## Maximum gap near the Fermi level and distance to the site's neighbours of point defects in crystals that contain bismuth

For 8 point defects in crystals that contain bismuth, the table gives maximum gap near the Fermi level and distance to the site's neighbours as calculated with PBE+D3(BJ) in VASP 6.6.1.

| crystal | crystal structure | defect | max. gap near the Fermi level (eV) | mean distance to neighbours (Å) |
|---|---|---|---|---|
| Bi2Te3 | R-3m | 7.14% Pb | 0.288 | 3.1992 |
| Bi3Te2Se | P3m1 | Br-doped, cell of 36 atoms | 0.252 | 3.0978 |
| BiSb3Te5S | R3m | As-doped, cell of 40 atoms | 0.284 | 2.7803 |
| Bi2Sb2Te3Se3 | R3m | Zr-doped, cell of 30 atoms | 0.365 | 2.7437 |
| CuBiSCl2 | Cmcm | 16.7% Br | 0.429 | 2.6742 |
| BiSbSe2I2 | Pmn2_1 | P-doped, cell of 24 atoms | 1.048 | 2.6596 |
| BiI | C2/m | S-doped, cell of 24 atoms | 0.482 | 2.6146 |
| BiSbBr6 | R3 | Si-doped, cell of 32 atoms | 1.140 | 2.5764 |

Of all entries, Si-doped BiSbBr6 has the largest maximum gap near the Fermi level (1.140 eV) and Br-doped Bi3Te2Se the smallest (0.252 eV). A larger distance to the site's neighbours tends to go with a smaller maximum gap near the Fermi level. Bi2Te3 with 7.14% Pb and Br-doped Bi3Te2Se run against this: Bi2Te3 with 7.14% Pb has the larger distance to the site's neighbours (3.1992 Å against 3.0978 Å), yet its maximum gap near the Fermi level is larger (0.288 eV against 0.252 eV). For CuBiSCl2 with 16.7% Br, distance to the site's neighbours 2.6742 Å and maximum gap near the Fermi level 0.429 eV, for P-doped BiSbSe2I2, 2.6596 Å and 1.048 eV: close in distance to the site's neighbours, clearly apart in maximum gap near the Fermi level. Averaged over the 4 crystals that contain tellurium, the maximum gap near the Fermi level is 0.297 eV, against 0.775 eV for the others.